We calculated formation energy, longitudinal speed of sound and mean nearest-neighbour distance for 14 crystals that contain tin. The method was LDA and the program was SIESTA. The results are collected in the table below.

| crystal | formation energy (eV/atom) | longitudinal speed of sound (km/s) | mean nearest-neighbour distance (Å) |
|---|---|---|---|
| ZnSnAs2 (I-42d) | -0.09 | 4.38 | 2.4745 |
| ZnSnO3 (R32) | -1.94 | 6.26 | 2.0239 |
| ZnSnAs2 (P-4m2) | -0.09 | 4.39 | 2.4861 |
| TiNiSn (half-Heusler) | -0.57 | 5.93 | 2.5234 |
| CdSn5O6 (Cm) | -1.53 | 3.60 | 2.1907 |
| GeSnPb2 (P-4m2) | 0.24 | 2.96 | 2.7866 |
| HgSnS2 (R-3m) | -0.42 | 3.58 | 2.7597 |
| SnTe (rock salt) | -0.30 | 3.79 | 3.1349 |
| Sn3SeS2 (P-3m1) | -0.57 | 4.42 | 2.8897 |
| SnO2 (rutile) | -1.91 | 6.50 | 2.0623 |
| Zn2GeSnAs4 (I-4) | -0.08 | 4.56 | 2.4587 |
| Mg4SiSnO8 (F-43m) | -2.92 | 7.99 | 1.8683 |
| CaSn3Te4 (Pm-3m) | -0.65 | 3.81 | 3.1381 |
| Si6SnPb (R3m) | 0.21 | 5.39 | 2.4349 |

For most crystals here, the mean nearest-neighbour distance and the longitudinal speed of sound change in opposite directions. A larger mean nearest-neighbour distance usually comes with a lower longitudinal speed of sound. Not every pair fits. Compare TiNiSn (mean nearest-neighbour distance 2.5234 Å, longitudinal speed of sound 5.93 km/s) with CdSn5O6 (mean nearest-neighbour distance 2.1907 Å, longitudinal speed of sound 3.60 km/s). The mean nearest-neighbour distance is larger for TiNiSn, and yet the longitudinal speed of sound is higher.